**Calculated elastic constant C13 and lattice parameter c of crystals of space group P6_3/mmc**

So far I have finished 8 crystals of space group P6_3/mmc. The table shows their elastic constant C13 and lattice parameter c, all calculated with PET-MAD-S 1.6+D3(BJ) in UPET 0.3.1.

| crystal | C13 (GPa) | c (Å) |
|---|---|---|
| ZnMoN2 | 146.21 | 10.653 |
| CaMoN2 | 87.14 | 11.354 |
| WS2 | 11.78 | 12.329 |
| KHgSb | 10.82 | 9.859 |
| NaHgSb | 8.52 | 8.713 |
| CsHgSb | 7.08 | 11.726 |
| WSe2 | 4.34 | 13.220 |
| WO2 | 1.73 | 10.377 |

Of the crystals in the table, ZnMoN2 has the highest elastic constant C13 (146.21 GPa) and WO2 the lowest elastic constant C13 (1.73 GPa). The values of elastic constant C13 do not follow the lattice parameter c in any obvious way. The mean elastic constant C13 differs between the two groups, at 5.95 GPa for the 3 crystals that contain tungsten and 51.95 GPa for all others.